### A look at the gap between filled and empty levels, maximum atomic spin moment and distance to the site's neighbours of point defects in crystals that contain oxygen

Here are 9 point defects in crystals that contain oxygen, each with its gap between filled and empty levels, maximum atomic spin moment and distance to the site's neighbours. None of these numbers is measured. They come from r2SCAN calculations that I ran in the unnamed code.

```
crystal,crystal structure,defect,gap between filled and empty levels (eV),max. spin moment of an atom (μB),mean distance to neighbours (Å)
ZnO,wurtzite,"N-doped, cell of 36 atoms",0.00,0.35,1.938
BiFeO3,R3c,"Zr-doped, cell of 40 atoms",0.00,3.89,2.094
AlCuO2,P6_3/mmc,"Fe-doped, cell of 32 atoms",0.00,2.80,1.873
LiNbO3,R3c,12.5% Si,0.07,0.27,1.813
VS2O8,R3,"F-doped, cell of 33 atoms",0.21,1.45,1.668
Al4SnO8,C2/m,8.33% Pb,0.29,0.15,2.276
AlAgO2,Pna2_1,"P-doped, cell of 32 atoms",0.31,0.25,2.317
Sr2Hf3O8,C2/m,"P-doped, cell of 26 atoms",0.99,0.53,2.587
Al4CO4,Cmc2_1,12.5% Pb,1.03,0.38,2.314
```

The distance to the site's neighbours and the gap between filled and empty levels largely move in step: the larger the one, the larger the other, as a rule. The tendency does not hold for N-doped ZnO compared with F-doped VS2O8. Although the distance to the site's neighbours of N-doped ZnO is larger (1.938 Å against 1.668 Å), its gap between filled and empty levels, 0.00 eV, is smaller than the 0.21 eV of F-doped VS2O8. Nearly equal distances to the site's neighbours need not mean similar gaps between filled and empty levels. P-doped AlAgO2 has 2.317 Å and 0.31 eV, Al4CO4 with 12.5% Pb has 2.314 Å and 1.03 eV.